The following table lists 14 potassium-doped crystals together with their gap between filled and empty levels, change in volume per atom and distance to the site's neighbours, values that were obtained from r2SCAN calculations carried out in VASP 6.6.1.

```json
[
  {"crystal": "RbNaH2", "crystal structure": "P4/mmm", "defect": "K-doped, cell of 32 atoms", "gap between filled and empty levels (eV)": 2.6, "change in volume (%)": -1.738, "mean distance to neighbours (Å)": 2.69},
  {"crystal": "RbYS2", "crystal structure": "R-3m", "defect": "K-doped, cell of 28 atoms", "gap between filled and empty levels (eV)": 2.7, "change in volume (%)": -0.676, "mean distance to neighbours (Å)": 3.29},
  {"crystal": "Rb2PdCl6", "crystal structure": "Fm-3m", "defect": "K-doped, cell of 36 atoms", "gap between filled and empty levels (eV)": 1.4, "change in volume (%)": -0.693, "mean distance to neighbours (Å)": 3.48},
  {"crystal": "LiO", "crystal structure": "P6_3/mmc", "defect": "K-doped, cell of 32 atoms", "gap between filled and empty levels (eV)": 2.5, "change in volume (%)": 11.479, "mean distance to neighbours (Å)": 2.30},
  {"crystal": "Sr4Te3S", "crystal structure": "Pm-3m", "defect": "K-doped, cell of 32 atoms", "gap between filled and empty levels (eV)": 0.0, "change in volume (%)": 0.355, "mean distance to neighbours (Å)": 3.35},
  {"crystal": "SrB6", "crystal structure": "Pm-3m", "defect": "K-doped, cell of 56 atoms", "gap between filled and empty levels (eV)": 0.0, "change in volume (%)": 0.154, "mean distance to neighbours (Å)": 3.09},
  {"crystal": "CaCd2P2", "crystal structure": "P-3m1", "defect": "K-doped, cell of 30 atoms", "gap between filled and empty levels (eV)": 0.0, "change in volume (%)": 1.504, "mean distance to neighbours (Å)": 3.13},
  {"crystal": "RbH", "crystal structure": "rock salt", "defect": "K-doped, cell of 54 atoms", "gap between filled and empty levels (eV)": 3.3, "change in volume (%)": -0.570, "mean distance to neighbours (Å)": 2.92},
  {"crystal": "RbScCdN2", "crystal structure": "P-4m2", "defect": "K-doped, cell of 30 atoms", "gap between filled and empty levels (eV)": 0.7, "change in volume (%)": -0.735, "mean distance to neighbours (Å)": 3.12},
  {"crystal": "SrSiO3", "crystal structure": "cubic perovskite", "defect": "K-doped, cell of 40 atoms", "gap between filled and empty levels (eV)": 0.0, "change in volume (%)": -0.151, "mean distance to neighbours (Å)": 2.61},
  {"crystal": "Rb2SnF6", "crystal structure": "P-3m1", "defect": "K-doped, cell of 27 atoms", "gap between filled and empty levels (eV)": 6.4, "change in volume (%)": -1.501, "mean distance to neighbours (Å)": 2.99},
  {"crystal": "BaSrZrGeO6", "crystal structure": "F-43m", "defect": "K-doped, cell of 40 atoms", "gap between filled and empty levels (eV)": 0.0, "change in volume (%)": -0.524, "mean distance to neighbours (Å)": 2.85},
  {"crystal": "Ba2CaWO6", "crystal structure": "I4/m", "defect": "K-doped, cell of 30 atoms", "gap between filled and empty levels (eV)": 0.0, "change in volume (%)": 0.225, "mean distance to neighbours (Å)": 3.02},
  {"crystal": "CsCl", "crystal structure": "rock salt", "defect": "K-doped, cell of 32 atoms", "gap between filled and empty levels (eV)": 5.4, "change in volume (%)": -1.663, "mean distance to neighbours (Å)": 3.32}
]
```

Taken as a group, the 4 crystals that contain strontium show a mean gap between filled and empty levels of 0.0 eV, compared with 2.5 eV for the others. In most cases, a crystal whose gap between filled and empty levels is larger than that of another has the smaller change in volume per atom of the two, though some pairs depart from this pattern. The comparison between K-doped LiO and K-doped BaSrZrGeO6 does not fit this picture. The gap between filled and empty levels of K-doped LiO is 2.5 eV, larger than the 0.0 eV of K-doped BaSrZrGeO6, but the change in volume per atom of K-doped LiO is larger, at 11.479 % compared with −0.524 %. The comparison of K-doped RbH with K-doped RbScCdN2 gives a further exception. Here the larger gap between filled and empty levels belongs to K-doped RbH (3.3 eV, against 0.7 eV for K-doped RbScCdN2), while the change in volume per atom of K-doped RbH, at −0.570 %, is larger than the −0.735 % found for K-doped RbScCdN2.